## Computed Debye temperature and Poisson's ratio of crystals of space group P3m1

Here we have 14 crystals of space group P3m1. Their Debye temperature and Poisson's ratio were computed with MACE-MPA-0+D3(BJ), using MACE. The mean atomic mass in the table is not a calculated result: it follows directly from the chemical formula.

| crystal | elastic Debye temperature (K) | mean atomic mass (u) | Poisson's ratio |
|---|---|---|---|
| CdHgTeSe | 140.01 | 129.9 | 0.37 |
| Zn3Hg3Te5Se | 158.65 | 126.2 | 0.35 |
| ZnHg2Te2S | 119.69 | 125.6 | 0.40 |
| MgZnCdTe3 | 172.69 | 97.5 | 0.36 |
| ZnCd2Te2S | 149.12 | 96.2 | 0.39 |
| Mg3Zn2CdTe6 | 182.22 | 90.1 | 0.36 |
| GaAlSb2 | 249.60 | 85.1 | 0.30 |
| MgZnCdSe3 | 209.98 | 73.2 | 0.36 |
| Mg2ZnTe2S | 187.13 | 66.9 | 0.38 |
| GaInP2 | 317.74 | 61.6 | 0.31 |
| BeCdSeS | 282.00 | 58.1 | 0.33 |
| Mg3ZnSe4 | 251.88 | 56.8 | 0.34 |
| MgZnCdS3 | 268.34 | 49.7 | 0.37 |
| InSiCN | 539.82 | 42.2 | 0.30 |

Averaged over the 9 crystals that contain zinc, the Poisson's ratio is 0.37, compared with 0.32 for the rest. For most of these crystals, a higher Poisson's ratio goes along with a lower Debye temperature. Look at MgZnCdS3 and Zn3Hg3Te5Se to see that the rule is not strict: MgZnCdS3 has a higher Poisson's ratio (0.37 against 0.35), but a higher Debye temperature (268.34 K against 158.65 K).